## Gallium vacancies, calculated maximum atomic spin moment and gap between filled and empty levels

The table lists 10 gallium vacancies with their maximum atomic spin moment and gap between filled and empty levels, calculated with HSE06 in the unnamed code. Relaxation of the structures had been done with r2SCAN in advance.

```
crystal	crystal structure	defect	max. spin moment of an atom (μB)	gap between filled and empty levels (eV)
TaGa2SbO8	Cmmm	Ga vacancy, cell of 23 atoms	0.84	1.85
Al2Ga2SnO8	C2/m	Ga vacancy, cell of 38 atoms	0.83	0.92
YGa2N3	P3m1	Ga vacancy (site 1 of 2), cell of 23 atoms	0.65	1.26
AlGa3O6	R3	Ga vacancy (site 2 of 3), cell of 39 atoms	0.63	1.24
GaInN2	Cm	Ga vacancy (site 2 of 3), cell of 35 atoms	0.61	0.20
CaGa2O4	spinel	Ga vacancy, cell of 27 atoms	0.52	0.59
Zn3Ga2Se6	R3	Ga vacancy (site 1 of 2), cell of 43 atoms	0.47	0.15
Ga2CdO4	spinel	Ga vacancy, cell of 27 atoms	0.44	0.42
Lu3GaO6	R-3	Ga vacancy (site 2 of 2), cell of 39 atoms	0.37	0.00
ScGaCu2O4	P-3m1	Ga vacancy, cell of 31 atoms	0.28	0.00
```

A tendency is seen for the maximum atomic spin moment to be larger in crystals whose gap between filled and empty levels is larger. The Ga vacancy in YGa2N3 and the Ga vacancy in Al2Ga2SnO8 run against this. The Ga vacancy in YGa2N3 has the larger gap between filled and empty levels (1.26 eV against 0.92 eV), but its maximum atomic spin moment, 0.65 μB, is smaller than the 0.83 μB of the Ga vacancy in Al2Ga2SnO8.